For 8 crystals that contain beryllium, the effective electron masses given here were obtained from r2SCAN+rVV10 calculations carried out with VASP 6.6.1. The mean atomic mass is fixed by the formula of each crystal and is therefore not a calculated quantity.

```
crystal	mean atomic mass (u)	electron mass (mₑ)
MgBe3C8 (Immm)	12	0.35
Mg3BeC8 (Immm)	15	0.41
BeCl2 (Ibam)	27	0.60
BeBrCl (Pbam)	41	0.56
BeCdSeS (P3m1)	58	0.19
BeTe (zinc blende)	68	0.35
BePbS2 (P3m1)	70	0.50
MgBe3Te4 (P-43m)	70	0.41
```

The values give no clear sign that the effective electron mass depends on the mean atomic mass here. The effective electron mass is largest for BeCl2, at 0.60 mₑ, and smallest for BeCdSeS, at 0.19 mₑ.